### Crystals that contain germanium: elastic constant C13 and c-axis Drude plasma energy

This table lists the elastic constant C13 and c-axis Drude plasma energy of 8 crystals that contain germanium, calculated with PBEsol in VASP.

| crystal | structure | C13 (GPa) | c-axis Drude plasma energy (eV) |
|---|---|---|---|
| MoSiGe | P4/nmm | 92 | 2.62 |
| TiVGe | P4/nmm | 94 | 2.83 |
| SrMg2InGe | I4mm | 26 | 2.86 |
| SrGe4 | I4/mmm | 42 | 2.97 |
| PtGeO2 | R-3m | 143 | 3.49 |
| Ru2Ge3 | I4/mmm | 124 | 3.90 |
| MoGe | WC type | 186 | 4.23 |
| Ru2SiGe | P4/mmm | 149 | 5.29 |

Ru2SiGe shows the highest c-axis Drude plasma energy in the set, 5.29 eV, while MoSiGe shows the lowest, 2.62 eV. The c-axis Drude plasma energy and the elastic constant C13 broadly increase together: where the c-axis Drude plasma energy is higher, the elastic constant C13 is usually higher.

The tendency does not hold for SrMg2InGe and MoSiGe. Although the c-axis Drude plasma energy of SrMg2InGe is higher (2.86 eV compared with 2.62 eV), its elastic constant C13, 26 GPa, is lower than that of MoSiGe, 92 GPa. Another exception is found for SrGe4 and TiVGe. Of the two, SrGe4 has the higher c-axis Drude plasma energy, at 2.97 eV against 2.83 eV, while its elastic constant C13 (42 GPa) is lower than that of TiVGe (94 GPa). Although their c-axis Drude plasma energy is almost equal, 2.83 eV for TiVGe and 2.86 eV for SrMg2InGe, the elastic constant C13 differs markedly: 94 GPa against 26 GPa.